## The band gap and ionisation energy of films that contain silicon

The table below lists the band gap and ionisation energy of 17 films that contain silicon, all calculated with HSE06@PBE in GPAW. The atomic positions and cell shapes were relaxed in advance, using PBE.

```
crystal,crystal structure,film,band gap (eV),ionisation energy (eV)
SiC(10-10),P6_3mc,"10.7 Å, H-capped",3.567,5.6
TaSi2BiO8(100),I-4m2,3.4 Å,3.357,7.5
Si5Ge(11-20),P3m1,"7.8 Å, H-capped",1.872,5.1
SiS2(110),I-42d,10.0 Å,3.576,7.5
SiO2(001),P4_12_12,10.6 Å,5.543,9.5
Si3Sn(11-20),R3m,"6.1 Å, H-capped",2.071,5.2
HfSiC2(11-20),R3m,9.9 Å,1.496,4.1
SiGe(11-20),R3m,"6.0 Å, H-capped",2.084,5.1
SnSiO4(010),Cmmm,9.8 Å,2.883,8.3
ZrSiO4(001),I4_1/a,5.3 Å,6.119,8.6
Si2Ge(001),C2/m,"19.2 Å, H-capped",1.380,4.8
LaNbSi2O8(100),I-4m2,3.5 Å,3.410,7.9
MgSiO3(100),C2/m,15.6 Å,4.941,8.0
ZrSiC2(10-10),P6_3mc,8.8 Å,1.258,4.6
In2Si2O7(110),C2/m,5.2 Å,3.683,8.6
SiGe3(11-20),R3m,"10.0 Å, H-capped",1.470,4.8
ZnSiN2(11-20),P3m1,9.2 Å,2.418,6.2
```

No crystal here goes above the band gap of ZrSiO4(001), which is 6.119 eV, or below that of ZrSiC2(10-10), which is 1.258 eV. The ionisation energy and the band gap mostly go up together in this table: a higher ionisation energy usually comes with a larger band gap.

Not all crystals follow this pattern. The ionisation energy is higher for SnSiO4(010) (8.3 eV) than for SiS2(110) (7.5 eV), whereas the band gap of SnSiO4(010) (2.883 eV) is smaller than that of SiS2(110) (3.576 eV). Comparing TaSi2BiO8(100) with SiC(10-10) gives a further exception. Although TaSi2BiO8(100) has the higher ionisation energy of the two (7.5 eV versus 5.6 eV), its band gap is smaller: 3.357 eV for TaSi2BiO8(100) and 3.567 eV for SiC(10-10). On average, the band gap is 4.277 eV for the 7 crystals that contain oxygen and 2.119 eV for the rest.